### Computed bulk modulus, maximum zone-centre phonon frequency without LO shift, shear modulus and mean nearest-neighbour distance for crystals that contain nickel

The table that follows gathers 13 crystals that contain nickel together with their bulk modulus, maximum zone-centre phonon frequency without LO shift, shear modulus and mean nearest-neighbour distance. The values are not measured but calculated, with PBE as implemented in SIESTA.

| crystal | structure | bulk modulus (GPa) | max. phonon at Γ, no LO shift (cm⁻¹) | shear modulus (GPa) | mean nearest-neighbour distance (Å) |
|---|---|---|---|---|---|
| Li2NiH4 | I4/mmm | 30.8 | 1865.49 | 14.41 | 1.6950 |
| NiPtSiGe | Pmn2_1 | 143.4 | 431.19 | 58.60 | 2.4022 |
| Li2HfNiS4 | P2/m | 50.0 | 398.47 | 27.68 | 2.4258 |
| Al4NiCu2Pt | Pmmm | 153.9 | 386.10 | 64.17 | 2.5676 |
| VNiSi | half-Heusler | 163.9 | 332.00 | 73.08 | 2.3749 |
| FeNi | P4/mmm | 199.1 | 319.49 | 86.87 | 2.5156 |
| NiSi2 | fluorite | 141.2 | 316.86 | 47.71 | 2.3674 |
| Ni2Cu3 | C2/m | 167.3 | 251.97 | 61.29 | 2.4917 |
| Ni3Pt | Cu3Au type | 192.6 | 231.74 | 85.95 | 2.5847 |
| GaNi | CsCl type | 167.8 | 226.83 | 49.28 | 2.5348 |
| NiPtW2 | Pmmm | 290.0 | 206.89 | 97.25 | 2.6293 |
| NiCu2Sn | F-43m | 134.6 | 200.29 | 25.63 | 2.6351 |
| Ni2AuSn | Heusler | 147.9 | 181.18 | 33.48 | 2.6984 |

The highest maximum zone-centre phonon frequency without LO shift in the table belongs to Li2NiH4 and the lowest to Ni2AuSn. On the whole, crystals with a larger mean nearest-neighbour distance have a lower maximum zone-centre phonon frequency without LO shift, although there are exceptions. Consider Li2HfNiS4 and NiSi2. The mean nearest-neighbour distance is 2.4258 Å for Li2HfNiS4 and 2.3674 Å for NiSi2, so Li2HfNiS4 has the larger mean nearest-neighbour distance. Its maximum zone-centre phonon frequency without LO shift, however, is higher: 398.47 cm⁻¹, as against 316.86 cm⁻¹. Likewise, Al4NiCu2Pt has a larger mean nearest-neighbour distance than Ni2Cu3, at 2.5676 Å against 2.4917 Å, while its maximum zone-centre phonon frequency without LO shift of 386.10 cm⁻¹ is nonetheless higher than the value of 251.97 cm⁻¹ for Ni2Cu3.